Entries: 7 crystals of space group P-4m2. Columns: Fermi velocity and volume per atom, as calculated with PBE in SIESTA.

| crystal | mean Fermi velocity (×10⁵ m/s) | volume per atom (Å³) |
|---|---|---|
| Ni2HN | 1.8 | 8.43 |
| Cu2NF | 3.5 | 12.08 |
| GaSbN2 | 4.0 | 15.64 |
| GeSn2C | 3.9 | 23.18 |
| GePb2C | 4.0 | 26.84 |
| AlSbAs2 | 5.1 | 28.86 |
| CdPbAs2 | 4.0 | 31.15 |

- In most cases a higher Fermi velocity comes with a larger volume per atom.
- GaSbN2 and GeSn2C run against this: GaSbN2 has the higher Fermi velocity (4.0 ×10⁵ m/s against 3.9 ×10⁵ m/s), yet its volume per atom is smaller, 15.64 Å³ against 23.18 Å³.
- The Fermi velocity ranges from 1.8 ×10⁵ m/s for Ni2HN to 5.1 ×10⁵ m/s for AlSbAs2.
- Of the entries, 3 contain nitrogen. Their Fermi velocity averages 3.1 ×10⁵ m/s, that of the others 4.2 ×10⁵ m/s.